The Fermi velocity and density of states near the Fermi level below are computed values. We got them with PW91 in GPAW 26.7.0, for 10 crystals of two elements. One thing to know: the crystal structures came from an earlier relaxation with LDA. Don't count the mean atomic mass as a result. It comes from the formula alone.

```
crystal    structure  mean atomic mass (u)  mean Fermi velocity (×10⁵ m/s)  DOS within 0.2 eV of the Fermi level (states/eV per atom)
MgB2          P6/mmm                  15.3                             8.4                                                        0.2
MnFe       CsCl type                  55.4                             3.3                                                        1.0
SeS           P4/mmm                  55.5                            14.5                                                        0.5
FeNi       CsCl type                  57.3                             2.7                                                        1.5
FeCo       CsCl type                  57.4                             3.7                                                        0.8
FePd       CsCl type                  81.1                             3.0                                                        1.3
NiPd            R-3m                  82.6                             3.1                                                        1.5
TaC      zinc blende                  96.5                             7.0                                                        0.4
FePt       CsCl type                 125.5                             3.4                                                        1.3
NiPt            R-3m                 126.9                             3.5                                                        1.4
```

Put the Fermi velocity next to the density of states near the Fermi level. Mostly, when one goes up, the other goes down. Here's an exception. The Fermi velocity of NiPt, 3.5 ×10⁵ m/s, is higher than the 3.3 ×10⁵ m/s of MnFe. Even so, the density of states near the Fermi level of NiPt is higher: 1.4 states/eV per atom, where MnFe has 1.0 states/eV per atom. The Fermi velocity runs from 2.7 ×10⁵ m/s for FeNi up to 14.5 ×10⁵ m/s for SeS.